# Calculated density and mean nearest-neighbour distance of crystals of space group C2/m

I calculated the density and mean nearest-neighbour distance of 12 crystals of space group C2/m with PBEsol, using VASP, and put the results in the table below. I didn't compute the mean atomic mass. It is simply worked out from the formula.

```json
[
  {"crystal": "TiNb2VO8", "density (g/cm³)": 5.232, "mean atomic mass (u)": 34.4, "mean nearest-neighbour distance (Å)": 1.977},
  {"crystal": "ZrHfV4N6", "density (g/cm³)": 7.995, "mean atomic mass (u)": 46.5, "mean nearest-neighbour distance (Å)": 2.033},
  {"crystal": "AlInS3", "density (g/cm³)": 3.852, "mean atomic mass (u)": 47.6, "mean nearest-neighbour distance (Å)": 2.397},
  {"crystal": "KY2AgO4", "density (g/cm³)": 5.443, "mean atomic mass (u)": 48.6, "mean nearest-neighbour distance (Å)": 2.350},
  {"crystal": "Ag2SbPS4", "density (g/cm³)": 5.559, "mean atomic mass (u)": 62.1, "mean nearest-neighbour distance (Å)": 2.585},
  {"crystal": "InBiO3", "density (g/cm³)": 8.341, "mean atomic mass (u)": 74.4, "mean nearest-neighbour distance (Å)": 2.170},
  {"crystal": "Cs3Cu8Se6", "density (g/cm³)": 6.250, "mean atomic mass (u)": 81.2, "mean nearest-neighbour distance (Å)": 2.585},
  {"crystal": "Mo2As3", "density (g/cm³)": 8.173, "mean atomic mass (u)": 83.3, "mean nearest-neighbour distance (Å)": 2.505},
  {"crystal": "PtGe3Te2Se2", "density (g/cm³)": 7.813, "mean atomic mass (u)": 103.3, "mean nearest-neighbour distance (Å)": 2.712},
  {"crystal": "CdPb5S6", "density (g/cm³)": 7.508, "mean atomic mass (u)": 111.7, "mean nearest-neighbour distance (Å)": 2.817},
  {"crystal": "Pb7TeSe6", "density (g/cm³)": 8.368, "mean atomic mass (u)": 146.6, "mean nearest-neighbour distance (Å)": 3.056},
  {"crystal": "Ag2Pt3", "density (g/cm³)": 17.113, "mean atomic mass (u)": 160.2, "mean nearest-neighbour distance (Å)": 2.755}
]
```

In general, the mean nearest-neighbour distance and the mean atomic mass go up together here. Where the mean nearest-neighbour distance is larger, the mean atomic mass tends to be higher too. It doesn't hold for every pair. For AlInS3 I get a mean nearest-neighbour distance of 2.397 Å and a mean atomic mass of 47.6 u, for InBiO3 a mean nearest-neighbour distance of 2.170 Å and a mean atomic mass of 74.4 u, so AlInS3 has the larger mean nearest-neighbour distance but its mean atomic mass is lower. I find almost equal mean nearest-neighbour distance values for PtGe3Te2Se2 and Ag2Pt3, 2.712 Å and 2.755 Å, but a clear gap in the mean atomic mass, 103.3 u against 160.2 u.